Listed below are 10 crystals that contain tellurium together with their transverse speed of sound, elastic constant C11 and shear modulus. These quantities were computed with MACE-MPA-0, and the calculations were run in MACE 0.3.16.

```
crystal        structure  transverse speed of sound (km/s)  C11 (GPa)  shear modulus (GPa)
WTeO6               P4mm                             4.322      326.9                  112
Ni4Te3Se           P-6m2                             1.803      144.6                   26
Zn8TeSe3S4          P3m1                             2.357       94.6                   26
Ga4GeSb2Te         I-42m                             2.117       67.4                   23
Ba2TiTe4          I4/mmm                             1.694       60.1                   16
Mn4Te2SeS            R3m                             1.863       60.1                   15
Mg6CdTe5Se2          R3m                             1.870       60.6                   13
MgCdTe2            I-42d                             1.613       42.1                   12
CdTe         zinc blende                             1.477       41.6                   12
AgInTe2              R3m                             1.130       49.6                    7
```

In general, the elastic constant C11 tends to be higher where the transverse speed of sound is higher. Ga4GeSb2Te and Ni4Te3Se do not follow the tendency. The transverse speed of sound is 2.117 km/s for Ga4GeSb2Te and 1.803 km/s for Ni4Te3Se, so higher for Ga4GeSb2Te, while the elastic constant C11 of Ga4GeSb2Te (67.4 GPa) is lower than that of Ni4Te3Se (144.6 GPa). The highest transverse speed of sound in the table belongs to WTeO6, with 4.322 km/s. The lowest transverse speed of sound is that of AgInTe2, with 1.130 km/s.